Computed maximum atomic spin moment, density and mean nearest-neighbour distance of selected crystals that contain iron

For 8 crystals that contain iron, the table lists maximum atomic spin moment, density and mean nearest-neighbour distance as calculated at the revTPSS level in VASP 6.6.1. The mean atomic mass column comes from the formula alone, not from the calculations.

```json
[
  {"crystal": "FePd (CsCl type)", "max. spin moment of an atom (μB)": 3.08, "density (g/cm³)": 9.9, "mean nearest-neighbour distance (Å)": 2.61, "mean atomic mass (u)": 81},
  {"crystal": "FeNi (R-3m)", "max. spin moment of an atom (μB)": 2.54, "density (g/cm³)": 8.8, "mean nearest-neighbour distance (Å)": 2.48, "mean atomic mass (u)": 57},
  {"crystal": "MnFe2Ni9 (P-3m1)", "max. spin moment of an atom (μB)": 3.27, "density (g/cm³)": 9.0, "mean nearest-neighbour distance (Å)": 2.46, "mean atomic mass (u)": 58},
  {"crystal": "MnFe7B4 (Cmm2)", "max. spin moment of an atom (μB)": 2.00, "density (g/cm³)": 7.7, "mean nearest-neighbour distance (Å)": 2.13, "mean atomic mass (u)": 41},
  {"crystal": "Ga2FeO4 (spinel)", "max. spin moment of an atom (μB)": 3.52, "density (g/cm³)": 5.8, "mean nearest-neighbour distance (Å)": 2.00, "mean atomic mass (u)": 37},
  {"crystal": "Mn2FeO4 (spinel)", "max. spin moment of an atom (μB)": 3.84, "density (g/cm³)": 5.1, "mean nearest-neighbour distance (Å)": 1.97, "mean atomic mass (u)": 33},
  {"crystal": "FeB (I4_1/amd)", "max. spin moment of an atom (μB)": 1.42, "density (g/cm³)": 7.1, "mean nearest-neighbour distance (Å)": 1.95, "mean atomic mass (u)": 33},
  {"crystal": "FeHO2 (C2/c)", "max. spin moment of an atom (μB)": 3.81, "density (g/cm³)": 4.1, "mean nearest-neighbour distance (Å)": 1.53, "mean atomic mass (u)": 22}
]
```

I see a general tendency for mean atomic mass and mean nearest-neighbour distance to increase together. The tendency does not hold for MnFe2Ni9 and FeNi. Although MnFe2Ni9 has the higher mean atomic mass, 58 u compared with 57 u, its mean nearest-neighbour distance of 2.46 Å is smaller than the 2.48 Å of FeNi. The mean nearest-neighbour distance ranges from 1.53 Å for FeHO2 to 2.61 Å for FePd.